Surface energy, minimum direct gap, ionisation energy and electron affinity for a set of films that contain indium

We calculated the surface energy, minimum direct gap, ionisation energy and electron affinity of 10 films that contain indium with PBEsol. The runs were done in VASP. The table shows the results.

```
crystal,crystal structure,film,surface energy (J/m²),minimum direct gap (eV),ionisation energy (eV),electron affinity (eV)
InBi(110),zinc blende,4.7 Å,0.28,1.065,4.4,3.68
CaIn2P2(11-20),P6_3/mmc,8.0 Å,0.86,0.560,4.0,3.62
Ga3In2As3P2(010),Imm2,4.1 Å,0.56,1.131,5.0,3.85
GaIn2As2P(010),Cm,8.3 Å,0.61,1.125,5.1,3.93
Y2ScInN4(11-20),R-3m,6.7 Å,2.06,1.012,3.6,2.60
InSb(10-10),wurtzite,15.9 Å,0.39,0.381,4.5,4.14
CsInO2(11-20),P6_3/mmc,8.5 Å,0.47,1.698,3.5,1.84
Al3In2AsP4(11-20),R3m,4.0 Å,0.65,2.089,5.7,3.77
Ga2InP3(100),I-4m2,3.9 Å,0.63,1.543,5.3,3.76
Al2GaIn2P5(11-20),R3m,8.0 Å,0.77,1.586,5.5,4.20
```

The ionisation energy and the electron affinity tend to rise together. A higher ionisation energy mostly goes with a larger electron affinity. The tendency does not hold for Al3In2AsP4(11-20) and InSb(10-10). The ionisation energy of Al3In2AsP4(11-20) is higher (5.7 eV, against 4.5 eV for InSb(10-10)). Its electron affinity is smaller (3.77 eV, against 4.14 eV). Split the table into the 6 crystals that contain phosphorus and the rest. The mean electron affinity is 3.85 eV for the first group and 3.06 eV for the second. The electron affinity ranges from 1.84 eV for CsInO2(11-20) to 4.20 eV for Al2GaIn2P5(11-20).